The table below lists the net spin moment per atom and degree of spin polarisation near the Fermi level of 8 crystals that contain vanadium, calculated with AM05 in VASP. Structural relaxation was done separately with PBE, and the relaxed structures were used as input. The column with the mean atomic mass is derived from the formula, not from the calculated results.

```
crystal            net moment per atom (μB)  mean atomic mass (u)  degree of spin polarisation (%)
V2CuAuTe4 (P-6m2)                       0.5                   109                             91.8
Hf3V2CN4 (R3m)                          0.0                    71                              7.4
NbVC2 (P-6m2)                           0.1                    42                              0.1
VMnP (P4/nmm)                           0.3                    46                             27.9
ZrTi3VN5 (I4mm)                         0.0                    36                              8.0
V3Ge4Pb (Amm2)                          0.1                    81                             15.6
V6GaSi (Pm-3)                           0.2                    50                             10.0
TiVO4 (Cmmm)                            0.2                    27                             97.8
```

Net spin moment per atom and degree of spin polarisation near the Fermi level follow each other loosely: the crystals with a larger net spin moment per atom are mostly those with a higher degree of spin polarisation near the Fermi level. Exceptions exist, such as NbVC2 compared with ZrTi3VN5. The net spin moment per atom of NbVC2 (0.1 μB) is larger than that of ZrTi3VN5 (0.0 μB), but its degree of spin polarisation near the Fermi level (0.1 %) is lower than 8.0 %.